### Computed lattice parameter a and elastic constant C12 for selected crystals with the Heusler structure

We calculated the lattice parameter a and elastic constant C12 for 7 crystals with the Heusler structure with LDA in CP2K 2026.2. The results are given in the table.

```
crystal,a (Å),C12 (GPa)
LaTlHg2,7.37,63
LaCdHg2,7.24,65
LaAlHg2,7.18,70
LaZnHg2,7.13,68
YCu2Pb,6.56,80
TiZnNi2,5.73,188
ZnNi2Ge,5.67,185
```

The lattice parameter a was largest for LaTlHg2 and smallest for ZnNi2Ge, with values of 7.37 Å and 5.67 Å. As a rule, though not without exceptions, the crystals with the higher elastic constant C12 were those with the smaller lattice parameter a. Comparing LaAlHg2 with LaZnHg2 gave a counterexample. The elastic constant C12 of LaAlHg2, 70 GPa, was higher than that of LaZnHg2, 68 GPa, whereas its lattice parameter a, 7.18 Å, was larger than the 7.13 Å found for LaZnHg2. Taking only the 4 crystals that contain lanthanum, we obtained a mean lattice parameter a of 7.23 Å, compared with 5.99 Å for all others.